Densities of states near the Fermi level of crystals that contain nitrogen

For this table we took 7 crystals that contain nitrogen and ran LDA+SOC calculations in VASP to get their densities of states near the Fermi level. We did not relax the structures in these runs. That had been done beforehand with PBE. We did not compute the mean atomic mass. We just read it off the chemical formula.

| crystal | structure | mean atomic mass (u) | DOS within 0.2 eV of the Fermi level (states/eV per atom) |
|---|---|---|---|
| Al3PN2 | P3m1 | 23 | 0.115 |
| HfNbN2 | P-6m2 | 75 | 0.344 |
| Al3SbN2 | P3m1 | 38 | 0.202 |
| Cu2PbPN | P4/mmm | 76 | 0.660 |
| HfVN2 | P-6m2 | 64 | 0.460 |
| HfTaN2 | P-6m2 | 97 | 0.324 |
| Al3AsN2 | P3m1 | 31 | 0.180 |

On the whole, mean atomic mass and density of states near the Fermi level moved together here. Where the mean atomic mass was higher, the density of states near the Fermi level was mostly higher. An exception we marked was HfTaN2. Its mean atomic mass of 97 u was higher than the 64 u of HfVN2, but its density of states near the Fermi level of 0.324 states/eV per atom came out lower than the 0.460 states/eV per atom of HfVN2. The highest density of states near the Fermi level in the table belonged to Cu2PbPN (0.660 states/eV per atom), and the lowest density of states near the Fermi level belonged to Al3PN2 (0.115 states/eV per atom).